Computed volume per atom and formation energy of crystals that contain vanadium

Using GPAW at the rSCAN level, we obtain the volume per atom and formation energy of 11 crystals that contain vanadium, listed in the table. We compute the mean atomic mass from the formula rather than from the simulations.

```
crystal               volume per atom (Å³)  mean atomic mass (u)  formation energy (eV/atom)
VC (rock salt)                        8.92                 31.48                       -0.57
V2GeC (R3m)                          11.70                 46.63                       -0.53
V2GeC (P6_3/mmc)                     11.74                 46.63                       -0.57
VCr (CsCl type)                      12.16                 51.47                        0.05
VSi2 (P6_422)                        12.59                 35.70                       -0.45
VSi2 (I4/mmm)                        12.67                 35.70                       -0.37
VNiSi (half-Heusler)                 13.49                 45.91                       -0.37
VMo (CsCl type)                      14.28                 73.45                       -0.13
VGa2 (P6_422)                        14.86                 63.46                       -0.05
VWGe4 (Pmc2_1)                       15.37                 87.55                       -0.03
TaVGe4 (Pmc2_1)                      15.99                 87.07                       -0.12
```

- For the 3 crystals that contain carbon, the mean formation energy is -0.56 eV/atom, compared with -0.18 eV/atom for the rest.
- The mean atomic mass and the formation energy tend to move together: where the mean atomic mass is higher, the formation energy is usually higher too.
- V2GeC (P6_3/mmc) departs from this tendency. Its mean atomic mass is higher than that of VSi2 (I4/mmm) (46.63 u against 35.70 u), but its formation energy is lower (-0.57 eV/atom against -0.37 eV/atom).